**Calculated volume per atom, formation energy and density of crystals of space group Cm**

This table contains volume per atom, formation energy and density of 12 crystals of space group Cm, computed at the PBE level with CP2K.

\begin{tabular}{lrrr}
\hline
crystal & volume per atom (Å³) & formation energy (eV/atom) & density (g/cm³) \\
\hline
TaNbAl2O8 & 12.04 & -2.90 & 5.237 \\
Al5BP3N3 & 14.19 & -0.51 & 2.737 \\
TiVSiGe & 14.84 & -0.33 & 5.583 \\
VW2SiGe5 & 15.07 & 0.00 & 9.916 \\
Si3GeC & 16.61 & 0.24 & 3.377 \\
Si11Pb & 21.87 & 0.12 & 3.266 \\
Hf5Nb & 22.06 & 0.08 & 12.360 \\
In5AsP3N & 24.82 & -0.11 & 5.057 \\
Si2GeSn & 24.95 & 0.14 & 4.118 \\
Al2GaSb3As4P2 & 25.01 & -0.13 & 4.707 \\
Sr2Ge2As3Cl3 & 28.08 & -0.96 & 3.853 \\
Cd5Te2Se2S & 31.64 & -0.57 & 5.286 \\
\hline
\end{tabular}

Within this set, the formation energy and the density vary without a clear connection. Averaged over the 3 crystals that contain aluminium, the formation energy is -1.18 eV/atom. The remaining crystals average -0.15 eV/atom. At the top of the range in formation energy stands Si3GeC with 0.24 eV/atom. At the bottom stands TaNbAl2O8 with -2.90 eV/atom. Measured volumes are usually slightly smaller than those from PBE, which leaves the densities slightly too low.